Worked example: Debye temperature, bulk modulus, volume per atom and shear modulus of crystals that contain titanium

In the table that follows, each of 8 crystals that contain titanium is listed with its Debye temperature, bulk modulus, volume per atom and shear modulus, as calculated in UPET with PET-OMAD-S.

```
crystal       structure  elastic Debye temperature (K)  bulk modulus (GPa)  volume per atom (Å³)  shear modulus (GPa)
TiSiO4            F-43m                            441                 112                20.554                 24.2
Ti3Al        Cu3Au type                            421                 104                16.103                 44.9
TiPdSi2          Pmn2_1                            394                 157                14.074                 50.0
Ti3NbSi8           Pmm2                            627                 138                14.076                 95.7
TiNbAl2Ru4       P4/mmm                            488                 215                13.989                111.8
ZrHfTi2MoN5          Cm                            566                 260                10.409                117.1
TiTa5C6           P-3m1                            522                 293                10.775                160.7
HfTiNbC3           I4mm                            643                 253                11.089                167.8
```

The volume per atom is largest for TiSiO4, at 20.554 Å³, and smallest for ZrHfTi2MoN5, at 10.409 Å³. If we order the crystals by bulk modulus, the volume per atom mostly decreases along the list, so a higher bulk modulus tends to come with a smaller volume per atom.

TiSiO4 and Ti3Al go against this tendency. TiSiO4 has the higher bulk modulus (112 GPa against 104 GPa), yet its volume per atom is larger: 20.554 Å³ against 16.103 Å³. The 3 crystals that contain silicon have a mean volume per atom of 16.235 Å³, while the others average 12.473 Å³.